Crystals that contain scandium: elastic constant C44, c-axis phonon-limited resistivity at 300 K and longitudinal speed of sound

The following table covers 9 crystals that contain scandium. Their elastic constant C44, c-axis phonon-limited resistivity at 300 K and longitudinal speed of sound are not measured values but results of PBEsol calculations that I carried out with the unnamed code.

| crystal | structure | C44 (GPa) | c-axis phonon-limited resistivity at 300 K (μΩ cm) | longitudinal speed of sound (km/s) |
|---|---|---|---|---|
| ScHfN2 | R-3m | 192.85 | 10 | 7.277 |
| ScZrN2 | R-3m | 182.88 | 12 | 8.912 |
| Sc3Al3Ga2Pt | P-62m | 97.77 | 21 | 6.062 |
| Sc3Al3Ga2Ir | P-62m | 94.97 | 24 | 6.001 |
| ScNiGe | P-62m | 92.66 | 18 | 6.035 |
| ScPdSi | P-62m | 88.93 | 22 | 6.239 |
| Sc2PSe | R-3m | 79.26 | 24 | 6.418 |
| Sc6O | P-31m | 39.84 | 30 | 6.167 |
| ScHfAl | P4/nmm | 10.54 | 83 | 4.091 |

Among these crystals, the c-axis phonon-limited resistivity at 300 K reaches its maximum of 83 μΩ cm for ScHfAl and its minimum of 10 μΩ cm for ScHfN2. Where one crystal has a higher c-axis phonon-limited resistivity at 300 K than another, its elastic constant C44 is in most cases lower. The tendency does not hold for Sc3Al3Ga2Ir and ScPdSi. The c-axis phonon-limited resistivity at 300 K is 24 μΩ cm for Sc3Al3Ga2Ir and 22 μΩ cm for ScPdSi, so it is higher for Sc3Al3Ga2Ir, whereas the elastic constant C44 of Sc3Al3Ga2Ir (94.97 GPa) is higher than that of ScPdSi (88.93 GPa). Of the crystals in the table, 3 contain aluminium. Their mean c-axis phonon-limited resistivity at 300 K is 43 μΩ cm, compared with 19 μΩ cm for the remaining ones.